Crystals that contain aluminium compared by volume per atom and Poisson's ratio

Calculations with PBE, run in GPAW 26.7.0, provide the volume per atom and Poisson's ratio of the 18 crystals that contain aluminium in the table below.

<table>
<tr><th>crystal</th><th>volume per atom (Å³)</th><th>Poisson's ratio</th></tr>
<tr><td>VAlFe2 (Heusler)</td><td>11.689</td><td>0.239</td></tr>
<tr><td>AlGaAg2Te4 (I-4)</td><td>31.408</td><td>0.323</td></tr>
<tr><td>Al3InAs4 (P-43m)</td><td>24.876</td><td>0.262</td></tr>
<tr><td>Al3Ga3Bi2SbAs3 (Cm)</td><td>27.693</td><td>0.266</td></tr>
<tr><td>AlNi2W (Heusler)</td><td>12.922</td><td>0.394</td></tr>
<tr><td>Al2CoNi (Heusler)</td><td>11.974</td><td>0.296</td></tr>
<tr><td>Ba2SrAl3Ge3H3 (R3)</td><td>21.141</td><td>0.191</td></tr>
<tr><td>TaAlFe2 (Heusler)</td><td>12.971</td><td>0.239</td></tr>
<tr><td>Al2In2As3P (Pmm2)</td><td>25.509</td><td>0.269</td></tr>
<tr><td>NbAlFe2 (Heusler)</td><td>12.961</td><td>0.248</td></tr>
<tr><td>ScAlN2 (P3m1)</td><td>12.556</td><td>0.319</td></tr>
<tr><td>HfAl3 (I4/mmm)</td><td>17.398</td><td>0.191</td></tr>
<tr><td>AlIn2As3 (P3m1)</td><td>27.355</td><td>0.269</td></tr>
<tr><td>Li2AlBS4 (I-4)</td><td>17.664</td><td>0.287</td></tr>
<tr><td>Li2LaAl (Heusler)</td><td>21.408</td><td>0.244</td></tr>
<tr><td>Al2AsP (P2_1/m)</td><td>22.968</td><td>0.256</td></tr>
<tr><td>LaAl2 (cubic Laves)</td><td>22.564</td><td>0.218</td></tr>
<tr><td>AlGaBiP (Pmm2)</td><td>26.567</td><td>0.268</td></tr>
</table>

The data give no clear link between the volume per atom and the Poisson's ratio. The series VAlFe2 0.239, NbAlFe2 0.248, TaAlFe2 0.239 replaces one element by heavier members of its group, and the Poisson's ratio follows no single direction. With 0.323 and 0.319, AlGaAg2Te4 and ScAlN2 almost match in Poisson's ratio, yet they reach a volume per atom of 31.408 Å³ and 12.556 Å³.